For 10 point defects in crystals that contain iron, the maximum atomic spin moment and density of states near the Fermi level were calculated with HSE06, using the unnamed code. The results are given in the table below. Before these calculations, the structures were relaxed with PBEsol.

```
crystal   crystal structure                                    defect  max. spin moment of an atom (μB)  DOS within 0.4 eV of the Fermi level (states/eV per atom)
FeNiPt2              P4/mmm                                    25% Co                              3.71                                                       0.26
Fe3Ge              P6_3/mmc                Mn-doped, cell of 24 atoms                              3.49                                                       0.36
FePd3            Cu3Au type                Cu-doped, cell of 32 atoms                              3.83                                                       0.35
Fe                      fcc  far pair of Ir dopants, cell of 27 atoms                              3.01                                                       0.50
FeNi3            Cu3Au type                Hf-doped, cell of 32 atoms                              3.48                                                       0.26
Fe5SiB2              I4/mcm                Ga-doped, cell of 32 atoms                              2.81                                                       0.28
Fe6Ge2B               P-62m       Fe-on-Ge antisite, cell of 27 atoms                              3.02                                                       0.30
Fe11Si5               Pm-3m                Ni-doped, cell of 32 atoms                              2.97                                                       0.37
FeCo2Si             Heusler                Ru-doped, cell of 32 atoms                              3.32                                                       0.10
Fe2Co3Ge              P-3m1                Ni-doped, cell of 36 atoms                              3.33                                                       0.10
```

Among these crystals, the maximum atomic spin moment of Cu-doped FePd3 is the largest, at 3.83 μB. That of Ga-doped Fe5SiB2 is the smallest, at 2.81 μB. In this set of crystals, the maximum atomic spin moment does not follow the density of states near the Fermi level in any recognizable way.